**Crystals of three elements, refractive index and band gap**

I ran PBEsol calculations in the unnamed code for 7 crystals of three elements, and the table collects their refractive index and band gap. All structures come from an earlier relaxation with PBE.

```
crystal  structure  long-wavelength refractive index  band gap (eV)
AlCuS2       I-42d                             2.613           1.57
PbTiO3        P4mm                             2.500           1.90
PbSb2O6      P-31m                             2.141           1.92
PbZrO3        P4mm                             2.478           2.14
CaSb2O6      P-31m                             1.923           2.65
SrSb2O6      P-31m                             1.887           2.73
ZrSiO4    I4_1/amd                             2.055           4.54
```

Refractive index ranges from 1.887 for SrSb2O6 up to 2.613 for AlCuS2. As a rule, the higher the refractive index, the smaller the band gap, although the trend is not strict.

One exception is PbZrO3: its refractive index is higher than that of PbSb2O6 (2.478 against 2.141), yet its band gap is larger (2.14 eV against 1.92 eV). Mean refractive index: 1.984 for the 3 crystals that contain antimony, 2.412 for all others.